**Comparison of films that contain manganese by work function and maximum atomic spin moment**

For 12 films that contain manganese, the table gives the work function and maximum atomic spin moment. These are calculated values, obtained with r2SCAN in VASP. The geometries used here come from an earlier relaxation with PBE, not with the method that produced the tabulated values.

| crystal | crystal structure | film | work function (eV) | max. spin moment of an atom (μB) |
|---|---|---|---|---|
| MnCo3(110) | Pmmm | 6.1 Å | 4.680 | 3.875 |
| MnFe2Co(110) | P4mm | 6.0 Å | 4.676 | 3.730 |
| Mn3Cr2Al5Ge5(100) | – | 10 Å, Cr at the surface | 4.615 | 3.295 |
| MnAlGe(100) | – | 10 Å, Mn at the surface | 4.587 | 3.348 |
| Mn3Al5Fe2Ge5(100) | – | 10 Å, Fe at the surface | 4.533 | 2.881 |
| SrMnPbO4(001) | – | 12 Å, Pb at the surface | 4.496 | 2.817 |
| MnGaGe(100) | P4/nmm | 3.9 Å | 4.374 | 3.848 |
| Mn3Sn(0001) | P6_3/mmc | 6.5 Å | 4.216 | 3.814 |
| YMnAs2(100) | P4/nmm | 7.7 Å | 4.000 | 3.239 |
| CaMnBi2(100) | P4/nmm | 9.1 Å | 3.805 | 3.858 |
| Mg2MnAu(0001) | – | 8 Å, Mn at the surface | 3.671 | 4.321 |
| LaMnSi2(001) | Cmcm | 4.0 Å | 3.390 | 3.734 |

The work function spans a range from 3.390 eV for LaMnSi2(001) up to 4.680 eV for MnCo3(110), which mark the smallest and largest values in the set. Within this table, the maximum atomic spin moment and the work function look unrelated. Although the maximum atomic spin moment of MnFe2Co(110) (3.730 μB) nearly matches that of LaMnSi2(001) (3.734 μB), the work function of MnFe2Co(110) is 4.676 eV, well away from the 3.390 eV of LaMnSi2(001). The 3 crystals that contain aluminium have a mean work function of 4.578 eV. The others average 4.145 eV.